Results for crystals that contain titanium: mean nearest-neighbour distance and formation energy

Collected below are the mean nearest-neighbour distance and formation energy of 11 crystals that contain titanium, obtained from PET-MAD-S 1.6 calculations carried out with UPET. The mean atomic mass is not a calculated result. It follows directly from the chemical formula.

```
crystal      structure  mean nearest-neighbour distance (Å)  formation energy (eV/atom)  mean atomic mass (u)
HfTiGe2           Pmma                                 2.68                      −0.440                    93
TiV3Rh12         Im-3m                                 2.66                      −0.489                    90
HfTiSiGe          Pmmm                                 2.63                      −0.445                    82
TiNb3           P4/mmm                                 2.85                       0.033                    82
TiW2MoSi5           Cm                                 2.59                      −0.313                    72
TiMo         CsCl type                                 2.74                      −0.065                    72
Ti3TaSi2Ge2       Pmmm                                 2.60                      −0.400                    66
Ti3TaAl2N2        P3m1                                 2.28                      −1.175                    51
Ti3MoSi4          Pmmm                                 2.56                      −0.410                    44
Ti4CN2          I4/mmm                                 2.08                      −1.558                    33
TiC           P6_3/mmc                                 2.08                      −0.781                    30
```

Despite an almost equal mean nearest-neighbour distance, 2.59 Å for TiW2MoSi5 and 2.56 Å for Ti3MoSi4, the two crystals show a distinctly different mean atomic mass: 72 u and 44 u, respectively. Crystals with a larger mean nearest-neighbour distance tend to have a higher mean atomic mass as well. A comparison of TiNb3 with HfTiGe2 runs the other way. With 2.85 Å against 2.68 Å, the mean nearest-neighbour distance of TiNb3 is larger, while its mean atomic mass, 82 u against 93 u, is lower.